The numbers in this table are calculated, not measured: formation energy, density and volume per atom for 13 crystals of space group P-1, from r2SCAN+D3(BJ) runs in the unnamed code. The mean atomic mass is not a calculated result. It follows directly from the formula.

| crystal | mean atomic mass (u) | formation energy (eV/atom) | density (g/cm³) | volume per atom (Å³) |
|---|---|---|---|---|
| Te6H2C7 | 57 | 0.6344 | 4.5 | 20.871 |
| TeH2C6S2I2 | 40 | 0.2339 | 3.3 | 19.831 |
| H2SeC6S2I2 | 36 | 0.2130 | 3.4 | 17.684 |
| H2C6S2I2O | 31 | 0.0214 | 3.1 | 16.854 |
| Se3C4N5 | 30 | 0.4640 | 3.4 | 14.582 |
| C4S3N5 | 18 | 0.2960 | 2.2 | 13.523 |
| TeH5C9ClO | 17 | -0.0978 | 2.4 | 12.035 |
| H2C9S2N2Cl2 | 16 | 0.0261 | 2.0 | 13.501 |
| PdH12C12N2Cl4 | 14 | -0.2443 | 2.0 | 11.387 |
| Te2H16C11 | 14 | -0.0373 | 2.3 | 10.257 |
| H7C14IN2 | 14 | 0.0530 | 2.1 | 11.091 |
| H3C4S2NO | 13 | -0.2041 | 1.8 | 12.217 |
| H16C11S2 | 7 | -0.1180 | 1.4 | 8.794 |

Te6H2C7 comes out with the largest volume per atom, 20.871 Å³. The smallest volume per atom belongs to H16C11S2, at 8.794 Å³. On the whole, crystals with a higher mean atomic mass also have a larger volume per atom, though not every pair follows this. Compare PdH12C12N2Cl4 with H3C4S2NO: mean atomic mass is 14 u and 13 u, volume per atom is 11.387 Å³ and 12.217 Å³. So PdH12C12N2Cl4 has the higher mean atomic mass but the smaller volume per atom. Among the crystals, 4 contain iodine. Their mean volume per atom is 16.365 Å³, against 13.019 Å³ for the remaining ones. Keep in mind that these calculations say nothing about whether every crystal here can actually be made. Some exist only on paper.